Table of point defects in crystals that contain aluminium with their distance to the site's neighbours, substitution energy and change in volume per atom

The following table collects calculated distance to the site's neighbours, substitution energy and change in volume per atom for 11 point defects in crystals that contain aluminium. We obtain them with MACE-MPA-0+D3(BJ) in MACE.

```
crystal	crystal structure	defect	mean distance to neighbours (Å)	substitution energy (eV)	change in volume (%)
Al2In3As5	R3m	Pb-doped, cell of 40 atoms	2.7174	1.1	0.766
Al2In2AsP3	Pm	Se-doped, cell of 32 atoms	2.6270	-0.6	-0.243
AlGa2SbP2	P3m1	S-doped, cell of 24 atoms	2.4799	-0.4	0.299
AlBP2	P3m1	Mg-doped, cell of 36 atoms	2.3753	0.6	0.425
AlGa5AsP5	Pm	Zn-doped, cell of 24 atoms	2.3586	0.4	0.091
AlPO4	C222_1	Pb-doped, cell of 24 atoms	2.2809	6.2	12.787
YScAl2N4	R-3m	O-doped, cell of 32 atoms	2.2675	-2.8	-0.163
Sc5AlN6	P2/m	O-doped, cell of 24 atoms	2.2407	-3.3	-0.710
AlGa5As2N4	P3m1	O-doped, cell of 36 atoms	2.1148	-1.6	1.446
AlIn3O6	R3	Si-doped, cell of 40 atoms	1.8391	1.2	-0.718
TaAlO4	I4_1md	Si-doped, cell of 36 atoms	1.8374	1.3	-1.289
```

The substitution energy ranges from −3.3 eV for O-doped Sc5AlN6 to 6.2 eV for Pb-doped AlPO4. The substitution energy does not follow the change in volume per atom in any clear way here. With −0.710 % and −0.718 %, O-doped Sc5AlN6 and Si-doped AlIn3O6 almost match in change in volume per atom, yet they reach a substitution energy of −3.3 eV and 1.2 eV.

The defects are neutral, and their energies refer to atoms exchanged with the pure elements.